Ionisation energy, minimum direct gap and electron affinity for a set of films that contain titanium

Here are the ionisation energy, minimum direct gap and electron affinity for 6 films that contain titanium. All values were calculated with PBE, using VASP 6.6.1. These values were computed on structures that had already been relaxed with LDA.

```
crystal           crystal structure                   film  ionisation energy (eV)  minimum direct gap (eV)  electron affinity (eV)
TiSiO4(010)                    Cmmm                  9.4 Å                    7.29                     0.63                   6.665
Ti3S2O4(001)                      –  9 Å, S at the surface                    6.00                     0.59                   5.462
Cs2TiIBrCl4(100)               I4mm                 14.8 Å                    6.06                     1.35                   4.773
HfTiO4(100)                   I-4m2                  5.8 Å                    6.56                     2.88                   3.936
TiO2(001)                         –  9 Å, O at the surface                    6.31                     2.55                   3.782
Sc2TiSiO7(010)                   Cm                 12.9 Å                    6.22                     3.91                   2.323
```

The minimum direct gap and the electron affinity mostly move in opposite directions here: when the minimum direct gap is larger, the electron affinity tends to be smaller. TiSiO4(010) and Ti3S2O4(001) go against this. The minimum direct gap of TiSiO4(010) is larger (0.63 eV against 0.59 eV), but its electron affinity is larger than that of Ti3S2O4(001) (6.665 eV against 5.462 eV).